Density, band gap and mean nearest-neighbour distance for a set of crystals of space group P3m1

This table contains density, band gap and mean nearest-neighbour distance of 6 crystals of space group P3m1. The values come from r2SCAN+SOC calculations run in the unnamed code.

```
crystal   density (g/cm³)  band gap (eV)  mean nearest-neighbour distance (Å)
NbMo3CN3             8.76           0.00                                 2.18
GaAlP2               3.23           1.86                                 2.36
GaAlAs2              4.49           1.19                                 2.45
GaAlSb2              4.85           0.38                                 2.66
ZrMo3CN3             8.45           0.00                                 2.18
TiMo3CN3             8.09           0.00                                 2.15
```

GaAlSb2 has the largest mean nearest-neighbour distance, at 2.66 Å. TiMo3CN3 has the smallest, at 2.15 Å. The data show a tendency for band gap to increase with mean nearest-neighbour distance: entries with a larger mean nearest-neighbour distance mostly have a larger band gap. Compared with GaAlP2, GaAlSb2 has a larger mean nearest-neighbour distance (2.66 Å against 2.36 Å) but a smaller band gap (0.38 eV against 1.86 eV), contrary to the tendency. Along the series GaAlP2 2.36 Å, GaAlAs2 2.45 Å, GaAlSb2 2.66 Å, where one element moves down its group, the mean nearest-neighbour distance rises at each step.